### Films with (110) faces: electron affinity, band gap and ionisation energy

The table below lists the electron affinity, band gap and ionisation energy of 14 films with (110) faces, all calculated with HSE06@PBE in GPAW. The geometries entering these calculations come from an earlier relaxation with r2SCAN.

| crystal | crystal structure | film | electron affinity (eV) | band gap (eV) | ionisation energy (eV) |
|---|---|---|---|---|---|
| AlAs(110) | zinc blende | 12.1 Å | 4.04 | 1.70 | 5.734 |
| SiO2(110) | C222_1 | 13.2 Å | 3.94 | 3.71 | 7.656 |
| GaAs(110) | zinc blende | 22.0 Å | 3.78 | 1.47 | 5.247 |
| Zn2CdS3(110) | Cmc2_1 | 11.7 Å | 3.62 | 3.18 | 6.795 |
| Al2AsP(110) | Pmn2_1 | 10.2 Å | 3.49 | 2.44 | 5.931 |
| TaAlO4(110) | I4_1md | 4.6 Å | 3.48 | 5.75 | 9.226 |
| Pb2SeS(110) | P4/mmm | 9.0 Å | 3.47 | 1.25 | 4.725 |
| Nb2O5(110) | C2/m | 7.3 Å | 3.36 | 4.59 | 7.948 |
| ZnTe(110) | zinc blende | 17.1 Å | 3.26 | 2.36 | 5.625 |
| BeS(110) | zinc blende | 20.7 Å | 3.22 | 3.85 | 7.064 |
| AlN(110) | zinc blende | 7.7 Å | 2.75 | 3.61 | 6.357 |
| SnC(110) | zinc blende | 7.2 Å, H-capped | 2.10 | 2.92 | 5.013 |
| Sr2SeS(110) | P4/mmm | 9.3 Å | 1.71 | 3.48 | 5.189 |
| C(110) | diamond | 7.5 Å, H-capped | 0.79 | 2.94 | 3.734 |

On the whole, the band gap is larger where the ionisation energy is higher. AlAs(110) and C(110) go against this trend. AlAs(110) has the higher ionisation energy of the two (5.734 eV against 3.734 eV), yet its band gap, 1.70 eV, is smaller than that of C(110), 2.94 eV. Another case of this kind is Al2AsP(110) compared with Sr2SeS(110). Although the ionisation energy of Al2AsP(110) (5.931 eV) is higher than that of Sr2SeS(110) (5.189 eV), the band gap of Al2AsP(110) (2.44 eV) is smaller than that of Sr2SeS(110) (3.48 eV). The largest band gap in the table belongs to TaAlO4(110) (5.75 eV), the smallest to Pb2SeS(110) (1.25 eV). If we separate the 3 crystals that contain oxygen from the others, their mean band gap is 4.68 eV against 2.65 eV.